# Calculated formation energy, mean nearest-neighbour distance and lattice parameter c of crystals of the WC type

Calculations with optB86b-vdW, performed in VASP, provide the formation energy, mean nearest-neighbour distance and lattice parameter c of 11 crystals of the WC type, which are shown in the table. The mean atomic mass is not a result of the calculations. It follows directly from the chemical formula.

```
crystal  formation energy (eV/atom)  mean atomic mass (u)  mean nearest-neighbour distance (Å)   c (Å)
SiC                          1.0271                  20.0                                 2.10  2.5717
TaN                         −1.3669                  97.5                                 2.23  2.8919
NbN                         −1.2920                  53.5                                 2.24  2.8933
ZrN                         −1.6002                  52.6                                 2.32  2.9106
ZrTe                        −0.9465                 109.4                                 2.92  3.8864
MnCo                        −0.0216                  56.9                                 2.42  3.9200
CoCu                         0.1576                  61.2                                 2.48  4.2034
CoPt                        −0.0146                 127.0                                 2.63  4.2305
CoAg                         0.4552                  83.4                                 2.68  4.5206
TaAl                        −0.1764                 104.0                                 2.86  4.6118
TiAl                        −0.2560                  37.4                                 2.85  4.6421
```

In this set, ZrTe stands at the top in mean nearest-neighbour distance, with 2.92 Å, and SiC at the bottom, with 2.10 Å. In general, the lattice parameter c is larger where the mean nearest-neighbour distance is larger, with some exceptions. A case that does not fit is that of ZrTe and CoPt. The mean nearest-neighbour distance is 2.92 Å for ZrTe and 2.63 Å for CoPt, and the lattice parameter c is 3.8864 Å and 4.2305 Å, so the crystal with the larger mean nearest-neighbour distance here has the smaller lattice parameter c.